Table of distance to the site's neighbours, change in volume per atom and substitution energy: sodium-doped crystals

Below are the distance to the site's neighbours, change in volume per atom and substitution energy of 7 sodium-doped crystals, as calculated using MACE-MPA-0+D3(BJ) in MACE 0.3.16.

```
crystal     crystal structure                                                             defect  mean distance to neighbours (Å)  change in volume (%)  substitution energy (eV)
BaTiO3                    R3m                                         Na-doped, cell of 45 atoms                           2.8454                  −1.4                     3.814
InSe                    P-6m2                                         Na-doped, cell of 32 atoms                           2.9329                  −0.9                     0.945
InSb              zinc blende                                         Na-doped, cell of 32 atoms                           2.8526                   0.3                     0.411
CsCaH3                   R-3m  Na-doped, −1% biaxial strain in the (111) plane, cell of 35 atoms                           2.3197                   1.0                     2.514
Li5CuCl6                 P3m1                                         Na-doped, cell of 36 atoms                           2.6290                   1.9                     0.295
MgO                 rock salt                                         Na-doped, cell of 32 atoms                           2.2355                   3.2                     3.916
Li16Nb2N8O                R-3                                         Na-doped, cell of 27 atoms                           2.4223                   4.0                     1.553
```

There is a general tendency for the change in volume per atom to be smaller where the distance to the site's neighbours is larger. Na-doped InSe and Na-doped BaTiO3 are an exception: the distance to the site's neighbours of Na-doped InSe is larger (2.9329 Å against 2.8454 Å), but its change in volume per atom of −0.9 % is larger than that of Na-doped BaTiO3 (−1.4 %). The change in volume per atom ranges from −1.4 % for Na-doped BaTiO3 to 4.0 % for Na-doped Li16Nb2N8O. The defects carry no charge, and the energies quoted assume atoms are exchanged with the pure elements.